Given below: electron affinity, band gap and ionisation energy of 13 films with (110) faces. All values were calculated with r2SCAN+D3(BJ), using VASP. Structural relaxation was done separately, with r2SCAN.

```
crystal        crystal structure    film  electron affinity (eV)  band gap (eV)  ionisation energy (eV)
SnSeS(110)                  Imma  10.6 Å                   5.195            0.9                    6.05
AlAs(110)            zinc blende  18.1 Å                   4.292            1.3                    5.61
InAs(110)            zinc blende  10.8 Å                   4.144            0.9                    5.09
CuCl(110)            zinc blende   9.4 Å                   3.888            1.5                    5.35
Mg2Si(110)          antifluorite  11.2 Å                   3.477            0.6                    4.08
Na3Sb(110)                 Fm-3m  10.7 Å                   2.682            0.7                    3.36
AlN(110)             zinc blende  12.4 Å                   2.587            3.3                    5.84
CsTlICl(110)                P4mm   3.4 Å                   1.835            3.3                    5.11
Na3BrCl2(110)             I4/mmm   5.7 Å                   1.347            5.7                    7.00
Li2SiO3(110)              Cmc2_1   9.3 Å                   1.037            4.9                    5.98
NaH(110)               rock salt   8.5 Å                   0.995            3.2                    4.23
BaO2(110)                 I4/mmm  16.0 Å                   0.621            2.7                    3.34
CsKF2(110)                P4/mmm  11.4 Å                   0.302            5.2                    5.54
```

The band gap tends to be smaller where the electron affinity is larger. Counterexample: AlAs(110) and Mg2Si(110). Electron affinity: 4.292 eV and 3.477 eV. Band gap: 1.3 eV and 0.6 eV. So AlAs(110) has the larger electron affinity and yet the larger band gap. Na3BrCl2(110) and BaO2(110) also depart from the tendency: the electron affinity of Na3BrCl2(110), 1.347 eV, is larger than that of BaO2(110), 0.621 eV, but the band gap of Na3BrCl2(110), 5.7 eV, is larger than that of BaO2(110), 2.7 eV. Na3BrCl2(110) has the largest band gap in the table, 5.7 eV, and Mg2Si(110) the smallest, 0.6 eV.